The table lists 8 elemental crystals with their basal-plane product of resistivity and mean free path, Drude plasma energy, density of states near the Fermi level and mean nearest-neighbour distance. All values were calculated with WC in SIESTA.

```json
[
  {"crystal": "Sn (I4_1/amd)", "basal-plane product of resistivity and mean free path (×10⁻¹⁶ Ω m²)": 8.0, "Drude plasma energy (eV)": 9.08, "DOS within 0.2 eV of the Fermi level (states/eV per atom)": 0.5, "mean nearest-neighbour distance (Å)": 3.04},
  {"crystal": "Li (bcc)", "basal-plane product of resistivity and mean free path (×10⁻¹⁶ Ω m²)": 9.4, "Drude plasma energy (eV)": 6.76, "DOS within 0.2 eV of the Fermi level (states/eV per atom)": 0.5, "mean nearest-neighbour distance (Å)": 2.97},
  {"crystal": "Na (bcc)", "basal-plane product of resistivity and mean free path (×10⁻¹⁶ Ω m²)": 14.0, "Drude plasma energy (eV)": 6.18, "DOS within 0.2 eV of the Fermi level (states/eV per atom)": 0.4, "mean nearest-neighbour distance (Å)": 3.62},
  {"crystal": "Mg (hcp)", "basal-plane product of resistivity and mean free path (×10⁻¹⁶ Ω m²)": 10.0, "Drude plasma energy (eV)": 7.72, "DOS within 0.2 eV of the Fermi level (states/eV per atom)": 0.4, "mean nearest-neighbour distance (Å)": 3.16},
  {"crystal": "Al (hcp)", "basal-plane product of resistivity and mean free path (×10⁻¹⁶ Ω m²)": 5.0, "Drude plasma energy (eV)": 12.74, "DOS within 0.2 eV of the Fermi level (states/eV per atom)": 0.4, "mean nearest-neighbour distance (Å)": 2.84},
  {"crystal": "Ag (hcp)", "basal-plane product of resistivity and mean free path (×10⁻¹⁶ Ω m²)": 8.1, "Drude plasma energy (eV)": 9.18, "DOS within 0.2 eV of the Fermi level (states/eV per atom)": 0.3, "mean nearest-neighbour distance (Å)": 2.87},
  {"crystal": "Cd (hcp)", "basal-plane product of resistivity and mean free path (×10⁻¹⁶ Ω m²)": 13.4, "Drude plasma energy (eV)": 7.95, "DOS within 0.2 eV of the Fermi level (states/eV per atom)": 0.2, "mean nearest-neighbour distance (Å)": 2.97},
  {"crystal": "Zn (hcp)", "basal-plane product of resistivity and mean free path (×10⁻¹⁶ Ω m²)": 10.9, "Drude plasma energy (eV)": 9.36, "DOS within 0.2 eV of the Fermi level (states/eV per atom)": 0.2, "mean nearest-neighbour distance (Å)": 2.58}
]
```

Compare the mean nearest-neighbour distance with the Drude plasma energy. In most cases the crystal whose mean nearest-neighbour distance is larger has the lower Drude plasma energy. Sn and Li break the pattern. With 3.04 Å against 2.97 Å, Sn has the larger mean nearest-neighbour distance. Its Drude plasma energy of 9.08 eV is higher than the 6.76 eV of Li. The Drude plasma energy ranges from 6.18 eV for Na to 12.74 eV for Al. A near match in mean nearest-neighbour distance (2.84 Å for Al, 2.87 Å for Ag) does not mean a near match in Drude plasma energy. Here it is 12.74 eV against 9.18 eV.